Below are the defect formation energy and density of states near the Fermi level for 10 tantalum vacancies. All values come from r2SCAN+D3(BJ) calculations that I ran in GPAW.

| crystal | crystal structure | defect | defect formation energy (eV) | DOS within 0.4 eV of the Fermi level (states/eV per atom) |
|---|---|---|---|---|
| TaSe2 | P6_3/mmc | Ta vacancy (site 2 of 2), cell of 35 atoms | 1.7 | 0.50 |
| Ta2Se | P4/nmm | Ta vacancy (8-fold site), cell of 23 atoms | 1.0 | 0.44 |
| Ta2WMoS8 | Pmm2 | Ta vacancy (site 1 of 2), cell of 23 atoms | 6.6 | 0.43 |
| HfTaTe4 | P-3m1 | Ta vacancy, cell of 23 atoms | 1.8 | 0.40 |
| TaWSe2S2 | P-6m2 | Ta vacancy, cell of 23 atoms | 5.9 | 0.36 |
| TaMoTeS3 | P3m1 | Ta vacancy, cell of 23 atoms | 5.8 | 0.36 |
| TaWSe4 | P-3m1 | Ta vacancy, cell of 35 atoms | 4.6 | 0.32 |
| TaSnSe4 | P2/m | Ta vacancy, cell of 23 atoms | 4.1 | 0.30 |
| Ta2Mo2Se7S | P3m1 | Ta vacancy (next to 3 S and 3 Se), cell of 35 atoms | 4.3 | 0.27 |
| TaWSe3S | P3m1 | Ta vacancy, cell of 23 atoms | 4.0 | 0.22 |

There is no consistent pattern linking density of states near the Fermi level to defect formation energy among these entries. The Ta vacancy in TaSe2 has the highest density of states near the Fermi level in the table, at 0.50 states/eV per atom, and the Ta vacancy in TaWSe3S the lowest density of states near the Fermi level, at 0.22 states/eV per atom. All defects here are neutral. Their energies refer to atoms exchanged with the pure elements.